Elastic constant C13, band gap and mean nearest-neighbour distance of crystals that contain lead

All elastic constant C13, band gap and mean nearest-neighbour distance values in the following table come from PBE calculations in SIESTA. The table covers 10 crystals that contain lead.

```
crystal    structure  C13 (GPa)  band gap (eV)  mean nearest-neighbour distance (Å)
Ti2SnPbO6        R-3      46.08            2.1                                2.013
Sc2SnPbO6        R-3      59.15            2.8                                2.113
CuPbO2        P4/mmm      62.04            0.0                                2.166
SnPbBi2O6        R-3      28.32            1.5                                2.227
NaPbO2        P4/mmm      33.73            0.0                                2.320
SrPbO2        P4/mmm      49.03            0.4                                2.611
CdPbAs2        P-4m2      38.18            0.0                                2.695
ZnPbTeSe        P3m1      18.69            0.6                                2.713
SiPb3         P6_3mc      25.23            0.0                                2.809
Li6ScPb         R-3m       8.03            0.0                                2.831
```

Crystals with a higher elastic constant C13 mostly have a smaller mean nearest-neighbour distance. Not every pair fits. The mean nearest-neighbour distance of CuPbO2 is larger than that of Ti2SnPbO6 (2.166 Å against 2.013 Å), although the elastic constant C13 of CuPbO2 is higher (62.04 GPa against 46.08 GPa). Another pair that breaks the pattern is SrPbO2 and SnPbBi2O6. Of the two, SrPbO2 has the higher elastic constant C13 (49.03 GPa against 28.32 GPa), but its mean nearest-neighbour distance of 2.611 Å is larger than the 2.227 Å found for SnPbBi2O6. Measured band gaps are usually larger than those calculated with PBE. Whether all of these crystals can be made is not something these calculations show. Some of them exist only on paper.